Crystals of space group Immm that contain silicon: mean nearest-neighbour distance, density and band gap

Values of mean nearest-neighbour distance, density and band gap are given for 6 crystals of space group Immm that contain silicon. All were obtained from LDA calculations performed with CP2K.

| crystal | mean nearest-neighbour distance (Å) | density (g/cm³) | band gap (eV) |
|---|---|---|---|
| TiSi2 | 2.61 | 4.2 | 0.00 |
| CoNi2Si6 | 2.28 | 5.1 | 0.00 |
| Co4NiSi10 | 2.27 | 5.2 | 0.00 |
| SiGeSn2O8 | 1.84 | 6.5 | 1.74 |
| SiSn3O8 | 1.88 | 6.6 | 1.65 |
| SiGeSn6O16 | 1.92 | 6.8 | 1.28 |

The 3 crystals that contain oxygen have a mean band gap of 1.56 eV, the others a mean of 0.00 eV. Crystals with a larger mean nearest-neighbour distance generally have a smaller band gap.